I used UPET with PET-OMAD-S to calculate the volume per atom and lattice parameter c of 8 crystals of space group Pmma that contain platinum. The table collects the results.

```json
[
  {"crystal": "PtSi", "volume per atom (Å³)": 14.19, "c (Å)": 4.40},
  {"crystal": "VPt", "volume per atom (Å³)": 13.76, "c (Å)": 4.74},
  {"crystal": "PtRe", "volume per atom (Å³)": 14.62, "c (Å)": 4.84},
  {"crystal": "TiPt", "volume per atom (Å³)": 15.07, "c (Å)": 4.85},
  {"crystal": "PtW", "volume per atom (Å³)": 15.05, "c (Å)": 4.94},
  {"crystal": "TaPt", "volume per atom (Å³)": 15.92, "c (Å)": 4.97},
  {"crystal": "NbPt", "volume per atom (Å³)": 15.91, "c (Å)": 4.99},
  {"crystal": "Pt2SiGe", "volume per atom (Å³)": 15.10, "c (Å)": 5.02}
]
```

In this table the largest lattice parameter c belongs to Pt2SiGe, with 5.02 Å, and the smallest lattice parameter c to PtSi, with 4.40 Å. In most pairs of crystals, the one with the larger lattice parameter c also has the larger volume per atom. The tendency does not hold for Pt2SiGe and TaPt. The lattice parameter c of Pt2SiGe is larger (5.02 Å against 4.97 Å), but its volume per atom (15.10 Å³) is smaller than that of TaPt (15.92 Å³). For VPt 4.74 Å, NbPt 4.99 Å, TaPt 4.97 Å, I find the lattice parameter c going up at some steps and down at others.